## Density, formation energy, band gap and lattice parameter a in a set of crystals of space group Fm-3m that contain chlorine

Listed below are 6 crystals of space group Fm-3m that contain chlorine together with their density, formation energy, band gap and lattice parameter a, as obtained from calculations with PBEsol in GPAW.

```
crystal,density (g/cm³),formation energy (eV/atom),band gap (eV),a (Å)
Na6Te2ClO8F,3.10,-1.60,2.9,10.7296
Cs2MnTlCl6,4.16,-1.48,0.0,10.5598
Na6Se2ClO8F,2.84,-1.59,3.9,10.3812
LuYCl6,2.88,-2.26,4.0,10.3258
Na6S2ClO8F,2.50,-1.98,4.8,10.0757
K2ReCl6,3.42,-1.34,0.7,9.7483
```

As a rule, though not without exceptions, a larger band gap is accompanied by a lower density. The trend does not hold for all pairs. The band gap of LuYCl6 is larger than that of Na6Se2ClO8F (4.0 eV against 3.9 eV), but its density is higher (2.88 g/cm³ against 2.84 g/cm³). Separating out the 3 crystals that contain oxygen gives a mean band gap of 3.9 eV for this subset and 1.6 eV for the others. The band gap decreases monotonically in the series Na6S2ClO8F 4.8 eV, Na6Se2ClO8F 3.9 eV, Na6Te2ClO8F 2.9 eV, where only one element changes, moving down a group. The band gap ranges from 0.0 eV for Cs2MnTlCl6 to 4.8 eV for Na6S2ClO8F.